### Formation energy and maximum atomic spin moment of crystals of space group I4mm from calculation

Below are 8 crystals of space group I4mm. Their formation energy and maximum atomic spin moment come from PBE+U calculations carried out in VASP.

| crystal | formation energy (eV/atom) | max. spin moment of an atom (μB) |
|---|---|---|
| Sr3FeMoO7 | -2.657 | 4.2 |
| Ba3VMnO7 | -2.756 | 3.6 |
| Ba2Sc2NiO6 | -3.060 | 1.8 |
| Sr2LaCr2O7 | -2.923 | 2.7 |
| BaLaVO4 | -3.181 | 1.8 |
| Sr3CrReO7 | -2.727 | 2.9 |
| SrLa2Fe2O7 | -2.881 | 4.2 |
| Sr3VNiO7 | -2.563 | 1.4 |

Sorting the crystals by maximum atomic spin moment gives no clear pattern in their formation energy.